## Table of outward shift of the neighbours, defect formation energy and maximum shift of a host atom: point defects in crystals that contain aluminium

This table collects 7 point defects in crystals that contain aluminium. Their outward shift of the neighbours, defect formation energy and maximum shift of a host atom were calculated with UPET at the PET-OMat-S level.

\begin{tabular}{lrrrrr}
\hline
crystal & crystal structure & defect & mean outward shift of neighbours (Å) & defect formation energy (eV) & max. shift of a host atom (Å) \\
\hline
AlGa2Sb3 & P3m1 & Sb vacancy (site 2 of 6), cell of 35 atoms & -0.341 & 2.6 & 0.546 \\
GaAlP2 & Cm & P vacancy (site 2 of 6), cell of 35 atoms & -0.113 & 3.2 & 0.142 \\
AlGaIn2N4 & I-4 & Al-on-Ga antisite, cell of 32 atoms & -0.057 & -1.9 & 0.058 \\
NbAl12 & Im-3 & Al vacancy, cell of 25 atoms & -0.014 & 1.5 & 0.214 \\
AlPtMo6 & Pm-3 & Mo-on-Pt antisite, cell of 32 atoms & -0.009 & 0.7 & 0.014 \\
Al3AsP2 & P3m1 & As-on-Al antisite (next to 1 As and 3 P), −1.2\% biaxial strain in the (0001) plane, cell of 24 atoms & 0.119 & 2.4 & 0.169 \\
Sc5Al3N8 & Cmm2 & Al vacancy (site 1 of 2), cell of 31 atoms & 0.154 & 7.6 & 0.182 \\
\hline
\end{tabular}

Of all entries, the Sb vacancy in AlGa2Sb3 has the smallest outward shift of the neighbours and the Al vacancy in Sc5Al3N8 the largest, at −0.341 Å and 0.154 Å respectively. Knowing the outward shift of the neighbours of a crystal here tells you little about its maximum shift of a host atom.

The defects are neutral, and their energies are for atoms exchanged with the pure elements.